**Surface energy, band gap and electron affinity across films that contain arsenic**

Here you will find 14 films that contain arsenic, each with its surface energy, band gap and electron affinity as calculated in VASP 6.6.1 at the r2SCAN level.

```json
[
  {"crystal": "Ga2InSbAs2(100)", "crystal structure": "Imm2", "film": "4.2 Å", "surface energy (J/m²)": 0.4, "band gap (eV)": 1.54, "electron affinity (eV)": 3.70},
  {"crystal": "AlInAs2(11-20)", "crystal structure": "R3m", "film": "8.4 Å", "surface energy (J/m²)": 0.7, "band gap (eV)": 1.55, "electron affinity (eV)": 3.89},
  {"crystal": "In4AsP3(010)", "crystal structure": "Cm", "film": "8.4 Å", "surface energy (J/m²)": 0.6, "band gap (eV)": 1.73, "electron affinity (eV)": 3.80},
  {"crystal": "GaAs(10-10)", "crystal structure": "wurtzite", "film": "13.7 Å", "surface energy (J/m²)": 0.6, "band gap (eV)": 1.22, "electron affinity (eV)": 3.87},
  {"crystal": "Al2AsP(100)", "crystal structure": "Pmn2_1", "film": "3.9 Å", "surface energy (J/m²)": 0.7, "band gap (eV)": 2.45, "electron affinity (eV)": 3.62},
  {"crystal": "Cs4CdAsP(11-20)", "crystal structure": "R3m", "film": "6.2 Å", "surface energy (J/m²)": 0.2, "band gap (eV)": 0.69, "electron affinity (eV)": 0.94},
  {"crystal": "CdSnAs2(11-20)", "crystal structure": "R-3m", "film": "4.0 Å", "surface energy (J/m²)": 0.3, "band gap (eV)": 1.49, "electron affinity (eV)": 3.90},
  {"crystal": "Ga5As3P2(100)", "crystal structure": "Imm2", "film": "5.9 Å", "surface energy (J/m²)": 0.8, "band gap (eV)": 0.58, "electron affinity (eV)": 4.83},
  {"crystal": "In3SbAsP(100)", "crystal structure": "Imm2", "film": "8.9 Å", "surface energy (J/m²)": 0.5, "band gap (eV)": 0.94, "electron affinity (eV)": 3.97},
  {"crystal": "Al3Sb2As(010)", "crystal structure": "Imm2", "film": "12.7 Å", "surface energy (J/m²)": 0.7, "band gap (eV)": 0.96, "electron affinity (eV)": 4.18},
  {"crystal": "In3SbAs2(100)", "crystal structure": "I-4m2", "film": "6.6 Å", "surface energy (J/m²)": 0.5, "band gap (eV)": 0.50, "electron affinity (eV)": 4.39},
  {"crystal": "Ga2In2AsN3(11-20)", "crystal structure": "R3m", "film": "8.9 Å", "surface energy (J/m²)": 0.8, "band gap (eV)": 0.20, "electron affinity (eV)": 4.64},
  {"crystal": "Ga2InAsP2(010)", "crystal structure": "Cm", "film": "8.0 Å", "surface energy (J/m²)": 0.7, "band gap (eV)": 1.51, "electron affinity (eV)": 3.93},
  {"crystal": "AlGa2As3(010)", "crystal structure": "Imm2", "film": "6.0 Å", "surface energy (J/m²)": 0.8, "band gap (eV)": 0.57, "electron affinity (eV)": 4.94}
]
```

The band gap mostly falls as the electron affinity rises. AlInAs2(11-20) does not fit this tendency. Its electron affinity is larger than that of Cs4CdAsP(11-20) (3.89 eV against 0.94 eV), yet its band gap is larger (1.55 eV against 0.69 eV). Looking at the band gap, Ga2In2AsN3(11-20) is at the low end of the table with 0.20 eV and Al2AsP(100) at the high end with 2.45 eV.